The table lists 15 point defects in crystals that contain gallium with their distance to the site's neighbours and change in volume per atom. All values were calculated with WC in SIESTA.

<table>
<tr><th>crystal</th><th>crystal structure</th><th>defect</th><th>mean distance to neighbours (Å)</th><th>change in volume (%)</th></tr>
<tr><td>GaBi</td><td>zinc blende</td><td>12.5% Se</td><td>2.6982</td><td>-1.376</td></tr>
<tr><td>GaIn3AsN3</td><td>Pm</td><td>16.7% Cd</td><td>2.2183</td><td>-1.370</td></tr>
<tr><td>Ga2SbAs</td><td>P-4m2</td><td>S-doped, cell of 32 atoms</td><td>2.5069</td><td>-0.992</td></tr>
<tr><td>GaInO3</td><td>P6_3/mmc</td><td>25% Ge</td><td>2.1573</td><td>-0.988</td></tr>
<tr><td>GaAu</td><td>Pnma</td><td>12.5% Si</td><td>2.7100</td><td>-0.859</td></tr>
<tr><td>AlGaIn2As4</td><td>R3m</td><td>12.5% Ge</td><td>2.5262</td><td>-0.312</td></tr>
<tr><td>Ga2PN</td><td>P3m1</td><td>12.5% Si</td><td>1.7961</td><td>-0.251</td></tr>
<tr><td>GaTlAsP</td><td>Pmm2</td><td>12.5% Si</td><td>2.3619</td><td>0.254</td></tr>
<tr><td>Ga5As3P2</td><td>I-4m2</td><td>Si-doped, cell of 30 atoms</td><td>2.4081</td><td>0.276</td></tr>
<tr><td>GaIn2P3</td><td>P3m1</td><td>8.33% Ge</td><td>2.5901</td><td>0.844</td></tr>
<tr><td>GaInCu2Se4</td><td>I-4</td><td>Hg-doped, cell of 32 atoms</td><td>2.6426</td><td>1.004</td></tr>
<tr><td>Al2Ga2InN5</td><td>R3m</td><td>6.67% O</td><td>2.0376</td><td>1.152</td></tr>
<tr><td>GaIn3P4</td><td>R3m</td><td>6.25% Se</td><td>2.6626</td><td>1.666</td></tr>
<tr><td>AlGa2PN2</td><td>Cm</td><td>12.5% Hg</td><td>2.3047</td><td>1.820</td></tr>
<tr><td>GaN</td><td>zinc blende</td><td>Sb-doped, cell of 32 atoms</td><td>2.2444</td><td>3.854</td></tr>
</table>

Of all the crystals here, Sb-doped GaN has the largest change in volume per atom: 3.854 %. At the other end sits GaBi with 12.5% Se, with -1.376 %. The change in volume per atom says little about the distance to the site's neighbours here. The two do not follow each other in any clear way.